Using PBEsol in VASP, we calculated the mean nearest-neighbour distance and density of 9 crystals of four elements, and the results are listed below. Unlike the other columns, the mean atomic mass comes straight from the formula rather than from the calculations.

| crystal | structure | mean atomic mass (u) | mean nearest-neighbour distance (Å) | density (g/cm³) |
|---|---|---|---|---|
| V4AsPC2 | P-6m2 | 41.7 | 2.15 | 6.199 |
| ScAl2Ag3O6 | C2/m | 43.2 | 1.98 | 6.104 |
| Pr2TiCoO6 | Fm-3m | 48.5 | 2.04 | 7.333 |
| BaTi2PbO6 | P4/mmm | 53.6 | 2.13 | 7.208 |
| KPtS6I | P-31m | 61.5 | 2.53 | 3.736 |
| AlGaAuP3 | P3m1 | 64.4 | 2.35 | 5.261 |
| CdCu2GeSe4 | I-42m | 78.5 | 2.42 | 5.741 |
| MgPbTeSe | Pmm2 | 109.5 | 2.80 | 6.235 |
| BaSrAl2Pt2 | Pmm2 | 111.5 | 2.78 | 7.259 |

On the whole, mean atomic mass and mean nearest-neighbour distance go together here: where the mean atomic mass is higher, the mean nearest-neighbour distance is usually larger too. Exceptions exist. For Pr2TiCoO6, the mean atomic mass is 48.5 u and the mean nearest-neighbour distance 2.04 Å, for V4AsPC2 they are 41.7 u and 2.15 Å, so the mean atomic mass of Pr2TiCoO6 is higher while its mean nearest-neighbour distance is smaller. Of all entries, MgPbTeSe has the largest mean nearest-neighbour distance at 2.80 Å, and ScAl2Ag3O6 has the smallest mean nearest-neighbour distance at 1.98 Å.